## Point defects in crystals that contain lithium and their maximum atomic spin moment and maximum gap near the Fermi level

VASP was used with r2SCAN+rVV10 for all entries. The table holds maximum atomic spin moment and maximum gap near the Fermi level. It covers 9 point defects in crystals that contain lithium. The crystal structures were relaxed beforehand with r2SCAN.

```
crystal     crystal structure                             defect  max. spin moment of an atom (μB)  max. gap near the Fermi level (eV)
LiIO3                    P6_3         Cd-doped, cell of 30 atoms                              0.06                               3.683
Li14P2N6O3                P-3        N vacancy, cell of 24 atoms                              0.07                               1.849
LiBr                 wurtzite  Br interstitial, cell of 37 atoms                              0.35                               3.568
Li3TaO4                 I-43m         Zn-doped, cell of 32 atoms                              0.41                               3.302
RbLiSe                 P4/nmm         Pt-doped, cell of 24 atoms                              0.56                               0.725
Li3ClO                  Pm-3m          N-doped, cell of 40 atoms                              0.56                               4.186
LiNbO3                    R3c         Zn-doped, cell of 40 atoms                              0.71                               2.187
Li6PBrO5                F-43m        P vacancy, cell of 51 atoms                              1.03                               3.943
Li2MnN2                 P-3m1                            4.17% C                              2.97                               0.698
```

The top value of the maximum atomic spin moment belongs to Li2MnN2 with 4.17% C: 2.97 μB. The bottom value belongs to Cd-doped LiIO3: 0.06 μB. The maximum gap near the Fermi level and the maximum atomic spin moment show no clear relation in this table. Averages help here. The 6 crystals that contain oxygen reach a mean maximum atomic spin moment of 0.47 μB. The rest give a mean of 1.29 μB.